The longitudinal speed of sound, Poisson's ratio and Fermi velocity of crystals of space group P4/mmm that contain tin

Using VASP with PBEsol, the longitudinal speed of sound, Poisson's ratio and Fermi velocity were computed for 7 crystals of space group P4/mmm that contain tin. The table below summarises the results.

```
crystal	longitudinal speed of sound (km/s)	Poisson's ratio	mean Fermi velocity (×10⁵ m/s)
NaSn	3.58	0.246	9.9
Co2NiSn	5.56	0.313	1.5
NiPd2Sn	5.02	0.322	1.7
NiPt2Sn	4.55	0.333	2.4
AgPd2Sn	4.30	0.379	5.1
SnPb	2.65	0.398	12.0
AuSn	2.85	0.468	12.0
```

On the whole, where the longitudinal speed of sound was higher, the Fermi velocity was lower. Averaged over the 3 crystals that contain nickel, the Fermi velocity was 1.9 ×10⁵ m/s, and over the remaining ones 9.8 ×10⁵ m/s.